What follows is a table of 14 crystals of four elements with their density, volume per atom and minimum direct gap, each value calculated with optB88-vdW in CP2K.

| crystal | density (g/cm³) | volume per atom (Å³) | minimum direct gap (eV) |
|---|---|---|---|
| Zr2PtSnS8 (C2/m) | 4.7 | 22.08 | 0.80 |
| KAg2PS4 (I-42m) | 3.8 | 22.89 | 1.60 |
| Cs2PtBr3F3 (Fmm2) | 5.0 | 27.77 | 1.30 |
| GaCd2AgSe4 (I-42m) | 5.3 | 28.07 | 0.22 |
| ZrHfGe2O8 (Pmmm) | 6.6 | 11.43 | 0.94 |
| AlInAsP (R3m) | 4.1 | 25.04 | 0.48 |
| AlCuPt2F12 (P-1) | 6.0 | 12.19 | 0.69 |
| HgPI2N (Amm2) | 5.0 | 33.08 | 1.25 |
| SrPbAsI (R3m) | 5.7 | 35.89 | 1.49 |
| Sn5Te2SeS2 (I4mm) | 5.3 | 30.87 | 0.42 |
| GaInAg2S4 (I-4) | 4.6 | 23.87 | 0.50 |
| AlCu2BS4 (I-4) | 3.7 | 16.61 | 2.05 |
| YSc2InN4 (I-4m2) | 5.7 | 12.78 | 0.82 |
| AlAuPt2F12 (P-1) | 6.7 | 13.05 | 0.93 |

I looked for a link between the density and the minimum direct gap, but within this table there is none that stands out. No crystal in the table has a minimum direct gap above that of AlCu2BS4, which is 2.05 eV, or below that of GaCd2AgSe4, which is 0.22 eV.